We report the shear modulus, volume per atom and elastic constant C11 of 11 crystals that contain silicon, calculated at the PBEsol level with VASP.

```
crystal                shear modulus (GPa)  volume per atom (Å³)  C11 (GPa)
SrSi2 (P4_332)                          32                  22.8       86.5
Na2Zn2SiSe (P4mm)                       14                  20.4       93.5
BaAlSi (P-6m2)                          39                  26.9      120.3
Si3GeSn2 (I-4m2)                        43                  25.0      129.1
NiPdSi2 (P4mm)                          43                  12.7      189.1
LuPd2Si2 (I4/mmm)                       52                  16.3      201.5
SiGe2C (P-4m2)                          76                  16.3      204.7
VSi2 (I4/mmm)                          136                  12.5      260.2
IrMoSi (half-Heusler)                   70                  16.3      306.9
Ta6SiGe (Pm-3)                          73                  16.5      362.6
IrRuSiGe (P4mm)                         62                  13.4      412.9
```

Among these crystals, IrRuSiGe has the highest elastic constant C11 (412.9 GPa) and SrSi2 the lowest (86.5 GPa). The shear modulus and the elastic constant C11 broadly rise together: where the shear modulus is higher, the elastic constant C11 is mostly higher. The trend does not hold for SiGe2C and IrRuSiGe. Although SiGe2C has the higher shear modulus (76 GPa versus 62 GPa), its elastic constant C11 of 204.7 GPa is lower than the 412.9 GPa of IrRuSiGe.